We look at 18 films with (110) faces. Their minimum direct gap and mean nearest-neighbour distance were calculated with PBEsol. The code was VASP 6.6.1.

| crystal | crystal structure | film | minimum direct gap (eV) | mean nearest-neighbour distance (Å) |
|---|---|---|---|---|
| BN(110) | zinc blende | 11.5 Å | 2.9 | 1.528 |
| Si2N2O(110) | Cmc2_1 | 4.7 Å | 3.6 | 1.638 |
| CaV2O6(110) | C2/m | 3.4 Å | 2.7 | 1.752 |
| Li2GeO3(110) | Cmc2_1 | 14.3 Å | 3.4 | 1.792 |
| V2Cd2O7(110) | C2/m | 5.4 Å | 2.6 | 1.796 |
| Ba2MgSO6(110) | Fm-3m | 5.5 Å | 1.5 | 1.916 |
| ScAlGaN3(110) | I4mm | 8.6 Å | 1.6 | 2.032 |
| BeSiAs2(110) | I-42d | 11.3 Å | 1.0 | 2.258 |
| ZnS(110) | zinc blende | 9.5 Å | 2.4 | 2.278 |
| Ga2InP3(110) | Cmc2_1 | 11.6 Å | 1.7 | 2.365 |
| ZnSnP2(110) | I-42d | 8.0 Å | 1.1 | 2.376 |
| ZnSe(110) | zinc blende | 6.0 Å | 2.0 | 2.396 |
| GaAs(110) | – | 8 Å, As at the surface | 1.3 | 2.438 |
| MgGeAs2(110) | I-42d | 6.3 Å | 0.4 | 2.445 |
| InAs(110) | – | 11 Å, As at the surface | 0.6 | 2.625 |
| AlSb(110) | – | 9 Å, Sb at the surface | 1.1 | 2.658 |
| Hg5Te3Se2(110) | – | 12 Å, Se at the surface | 0.2 | 2.709 |
| Ag3IBr2(110) | I4/mmm | 11.6 Å | 1.5 | 2.811 |

There is a tendency here. A larger mean nearest-neighbour distance mostly means a smaller minimum direct gap. Ag3IBr2(110) and BeSiAs2(110) are one exception. The mean nearest-neighbour distance of Ag3IBr2(110) is larger (2.811 Å against 2.258 Å). But its minimum direct gap is larger (1.5 eV against 1.0 eV).